Below are the density and bulk modulus of 20 crystals of space group Pmm2. They were calculated with UPET, using PET-OMAD-S.

```
crystal     density (g/cm³)  bulk modulus (GPa)
W5MoN6                15.11                 354
VWN2                  11.76                 337
TaMoN2                12.33                 330
NbVN2                  7.46                 305
ZrTiTa2N4             11.03                 275
Ta3VSi4                9.81                 184
TiTa2MoSi4             8.55                 177
TiCu6W                10.24                 168
Ti2TaMoSi4             6.87                 164
TiTaSiGe               8.78                 150
HfVSiGe                8.81                 136
Ga3BSbP3               4.65                  84
Al8SbAs6P              3.65                  67
AlIn3Sb2N2             6.08                  65
BaCaAu2Si2             7.24                  63
AlGa3Sb2P2             4.66                  62
LiScTeS                4.05                  53
ZnCdTeSe               5.70                  49
MgZn5Te6               5.36                  46
Mg3SbP                 3.00                  44
```

Crystals with a higher bulk modulus mostly had a higher density as well. Against this tendency, the density of Al8SbAs6P (3.65 g/cm³) was lower than that of ZnCdTeSe (5.70 g/cm³), even though its bulk modulus was higher (67 GPa against 49 GPa). W5MoN6 had the highest density in the table (15.11 g/cm³), and Mg3SbP had the lowest density (3.00 g/cm³).